Calculated outward shift of the neighbours and maximum shift of a host atom of carbon vacancies

This table lists 13 carbon vacancies together with their outward shift of the neighbours and maximum shift of a host atom, each computed with PET-MAD-S 1.6 as implemented in UPET.

```
crystal     crystal structure                                                                  defect  mean outward shift of neighbours (Å)  max. shift of a host atom (Å)
TiTa3Nb2C3                 Cm                     C vacancy (next to 1 Nb and 5 Ta), cell of 26 atoms                                 0.036                           0.05
TiNbAlC                 P-3m1                              C vacancy (next to 6 Ti), cell of 31 atoms                                 0.060                           0.06
SiC                  wurtzite                                             C vacancy, cell of 35 atoms                                 0.025                           0.07
Hf2TaC3                 P-3m1                              C vacancy (next to 6 Hf), cell of 23 atoms                                 0.068                           0.07
ZrHf7C4N4                Fmm2                               C vacancy (site 1 of 2), cell of 31 atoms                                 0.053                           0.07
TiNb3C2N2               P-6m2                                             C vacancy, cell of 31 atoms                                 0.034                           0.08
HfTi2CN2                   Cm  C vacancy, −1.5% biaxial strain in the (11-20) plane, cell of 23 atoms                                 0.055                           0.08
HfC                 rock salt                                             C vacancy, cell of 31 atoms                                 0.103                           0.10
Hf2Ti4C3N3                 C2                               C vacancy (site 2 of 3), cell of 35 atoms                                 0.092                           0.12
Zr3HfC4                 Pm-3m                     C vacancy (next to 2 Hf and 4 Zr), cell of 31 atoms                                 0.110                           0.13
ZrHfAl4C5                 R3m                               C vacancy (site 3 of 5), cell of 32 atoms                                 0.131                           0.14
ZrNbC2                   R-3m                                             C vacancy, cell of 27 atoms                                 0.103                           0.14
TiMo2SiC4                P3m1                               C vacancy (site 6 of 8), cell of 47 atoms                                 0.133                           0.52
```

A larger outward shift of the neighbours is, for the most part, accompanied by a larger maximum shift of a host atom. Comparing the C vacancy in TiNbAlC with the C vacancy in TiNb3C2N2 illustrates a departure from the trend. With an outward shift of the neighbours of 0.060 Å against 0.034 Å, the C vacancy in TiNbAlC might be expected to follow the pattern, yet its maximum shift of a host atom of 0.06 Å is smaller than the 0.08 Å found for the C vacancy in TiNb3C2N2. A further exception is found for the C vacancy in TiTa3Nb2C3 and the C vacancy in SiC: the C vacancy in TiTa3Nb2C3 has the larger outward shift of the neighbours of the two (0.036 Å against 0.025 Å), yet its maximum shift of a host atom (0.05 Å) is smaller than that of the C vacancy in SiC (0.07 Å).